### Point defects in crystals that contain carbon: maximum atomic spin moment, defect formation energy and maximum gap near the Fermi level

We calculated the maximum atomic spin moment, defect formation energy and maximum gap near the Fermi level for 7 point defects in crystals that contain carbon using PBEsol in GPAW 26.7.0, and the results are gathered in the table.

| crystal | crystal structure | defect | max. spin moment of an atom (μB) | defect formation energy (eV) | max. gap near the Fermi level (eV) |
|---|---|---|---|---|---|
| TiSiC2 | R3m | Ti vacancy, cell of 27 atoms | 0.22 | 7.7 | 0.310 |
| Sr2Li2TeC | Pmn2_1 | Li vacancy (11-fold site), cell of 23 atoms | 0.11 | 1.1 | 0.366 |
| HfSiC2 | R3m | Hf vacancy, cell of 27 atoms | 0.23 | 7.3 | 0.379 |
| SiC | wurtzite | C interstitial, cell of 37 atoms | 0.21 | 6.7 | 0.515 |
| Si4SnC5 | Cm | Si vacancy (site 4 of 4), cell of 29 atoms | 0.21 | 8.2 | 0.591 |
| C | I4_1/amd | C vacancy, −1% biaxial strain in the (001) plane, cell of 31 atoms | 0.17 | 6.6 | 1.756 |
| CaMgC2O6 | R-3 | C vacancy, cell of 39 atoms | 0.41 | 10.2 | 3.054 |

- The maximum atomic spin moment spans a range from 0.11 μB for the Li vacancy in Sr2Li2TeC up to 0.41 μB for the C vacancy in CaMgC2O6, which mark the smallest and largest values in the set.
- As a rough rule in this set, the higher the defect formation energy, the larger the maximum atomic spin moment, with some pairs breaking the pattern.
- The trend does not hold for the Si vacancy in Si4SnC5 compared with the Hf vacancy in HfSiC2. Although the Si vacancy in Si4SnC5 has the higher defect formation energy, 8.2 eV against 7.3 eV, its maximum atomic spin moment of 0.21 μB is smaller than the 0.23 μB of the Hf vacancy in HfSiC2.